# Calculated density and formation energy for crystals of space group I4/mmm

The density and formation energy shown here were calculated for 17 crystals of space group I4/mmm with VASP 6.6.1 at the PBE level. Mean atomic masses are taken from the formulas, not from the calculations.

| crystal | mean atomic mass (u) | density (g/cm³) | formation energy (eV/atom) |
|---|---|---|---|
| NaLi2Si | 16 | 1.557 | -0.075 |
| SrLi2Si2 | 32 | 2.467 | -0.316 |
| CsRb5Br2O2 | 75 | 3.495 | -1.296 |
| Li2MgNb2O7 | 28 | 3.954 | -2.450 |
| Cs5Sr2As3 | 106 | 4.075 | -0.533 |
| TiAl2Ni | 40 | 4.698 | -0.320 |
| CoNi4Si10 | 38 | 4.798 | -0.389 |
| Zn2SnS3 | 58 | 4.894 | -0.375 |
| KFe2As2 | 60 | 5.020 | -0.294 |
| Li3AuF4 | 37 | 5.185 | -2.098 |
| Cs2AuF4 | 77 | 5.484 | -1.953 |
| Zn2SiO4 | 32 | 5.532 | -1.566 |
| Ge5Te4S | 91 | 5.795 | -0.059 |
| Sn3PbTe2Se2 | 122 | 6.514 | -0.352 |
| Pb3SeS2 | 127 | 7.528 | -0.545 |
| YGa2Pt2 | 124 | 11.162 | -0.870 |
| NiIrRu2 | 113 | 14.129 | 0.082 |

No crystal in the table exceeds the density of NiIrRu2, 14.129 g/cm³, and none falls below that of NaLi2Si, 1.557 g/cm³. Crystals with higher mean atomic masses mostly have higher densities as well.

Cs5Sr2As3 and Zn2SiO4 go against this. Cs5Sr2As3 has the higher mean atomic mass (106 u against 32 u), yet its density, 4.075 g/cm³, is lower than that of Zn2SiO4, 5.532 g/cm³. Although the atoms of Cs5Sr2As3 are heavier than those of Zn2SiO4, Cs5Sr2As3 is less dense. The reason is its larger volume per atom, 43.38 Å³ compared with 9.55 Å³. Density is mean atomic mass divided by volume per atom, so the extra volume outweighs the extra mass. A mean density of 3.291 g/cm³ holds for the 4 crystals that contain lithium. The rest average 6.394 g/cm³.